For 11 crystals of space group Pm, the volume per atom and formation energy were calculated in GPAW 26.7.0 with r2SCAN. The results are tabulated here.

```
crystal,volume per atom (Å³),formation energy (eV/atom)
MgZn2CdO4,12.8,-1.80
Ni4SiGe3,13.0,-0.32
Si5Ge3C4,13.6,0.58
Si3GeSnC3,14.1,0.29
Ti3WSi4,14.5,-0.59
PdPt3Si3Ge,15.4,-0.60
Mg2ZnCdTe2O2,19.9,-1.31
Al3GaSbAs3,24.4,-0.49
In6As5P,27.9,-0.39
Sn6Pb2Te2Se5S,29.5,-0.44
Cs2GeSnCl6,35.3,-1.60
```

No trend links the volume per atom to the formation energy among the listed crystals. For Si5Ge3C4 the formation energy is 0.58 eV/atom, the highest formation energy listed. For MgZn2CdO4 it is -1.80 eV/atom, the lowest formation energy listed.